Calculated elastic constant C44, shear modulus and minimum optical phonon frequency for crystals that contain rubidium

Below are elastic constant C44, shear modulus and minimum optical phonon frequency of 9 crystals that contain rubidium. None of the values is measured. They were computed in VASP 6.6.1 with PBE.

\begin{tabular}{lrrr}
\hline
crystal & C44 (GPa) & shear modulus (GPa) & min. optical phonon at Γ (cm⁻¹) \\
\hline
Rb2Sn2O5 (P4/mmm) & 31.04 & 35.20 & 82.2 \\
Rb2PdC2 (P-3m1) & 4.77 & 13.40 & 36.1 \\
CsRbHfCl6 (F-43m) & 5.26 & 4.62 & 18.9 \\
CsRbSnCl6 (F-43m) & 5.48 & 4.69 & 25.1 \\
CsRbI2 (R-3m) & 6.85 & 4.43 & 43.8 \\
Cs2Rb2PI (R-3m) & 3.99 & 3.33 & 29.9 \\
Rb2PtSi2 (P-3m1) & 0.68 & 8.25 & 13.3 \\
CsRbAu2 (P4/mmm) & 6.61 & 6.71 & 32.5 \\
RbKAu2 (Heusler) & 7.04 & 7.22 & 30.7 \\
\hline
\end{tabular}

The highest minimum optical phonon frequency belongs to Rb2Sn2O5, at 82.2 cm⁻¹. The lowest belongs to Rb2PtSi2, at 13.3 cm⁻¹. The trend is positive. A higher minimum optical phonon frequency usually comes with a higher elastic constant C44. Rb2PdC2 goes against this trend. Its minimum optical phonon frequency is higher than that of CsRbSnCl6, 36.1 cm⁻¹ against 25.1 cm⁻¹. Yet its elastic constant C44 is lower, 4.77 GPa against 5.48 GPa. The tendency also breaks for Cs2Rb2PI and CsRbHfCl6. Cs2Rb2PI leads in minimum optical phonon frequency with 29.9 cm⁻¹ to 18.9 cm⁻¹. Its elastic constant C44 of 3.99 GPa is nonetheless lower than the 5.26 GPa found for CsRbHfCl6.